**Computed maximum gap near the Fermi level and change in volume per atom of point defects in crystals that contain tellurium**

For 11 point defects in crystals that contain tellurium, the maximum gap near the Fermi level and change in volume per atom listed in the table are results of calculations carried out with CP2K 2026.2 at the PBE+D3(BJ) level.

\begin{tabular}{lrrrr}
\hline
crystal & crystal structure & defect & max. gap near the Fermi level (eV) & change in volume (\%) \\
\hline
MgZn2Cd2Te5 & Imm2 & 20\% As & 0.769 & -4.7 \\
Bi2TeSe2 & R-3m & 25\% As & 0.412 & -2.2 \\
Zn2HgTe2Se & I-4m2 & Li-doped, cell of 30 atoms & 0.468 & -2.0 \\
GaInTeSe & R3m & 25\% Si & 0.205 & -0.9 \\
BiSb3Te5S & R3m & Se-doped, cell of 40 atoms & 0.244 & -0.7 \\
InSb3Te3Se3 & R3m & 16.7\% Sn & 0.265 & -0.6 \\
Sb2TeSe2 & R3m & 14.3\% Bi, +2\% biaxial strain in the (0001) plane & 0.203 & -0.3 \\
AlCuTe2 & I-42d & Zn-doped, cell of 32 atoms & 1.115 & -0.2 \\
ZnCd2HgTe4 & I-4 & Ga-doped, cell of 32 atoms & 0.366 & -0.1 \\
ZnTe & zinc blende & 3.7\% Al & 1.132 & 0.8 \\
Cd4Te3Se & R3m & Sb-doped, cell of 32 atoms & 0.425 & 1.0 \\
\hline
\end{tabular}

MgZn2Cd2Te5 with 20% As has the smallest change in volume per atom in the table, -4.7 %, whereas that of Sb-doped Cd4Te3Se, 1.0 %, is the largest. The maximum gaps near the Fermi level do not follow the changes in volume per atom in any recognisable way across these crystals.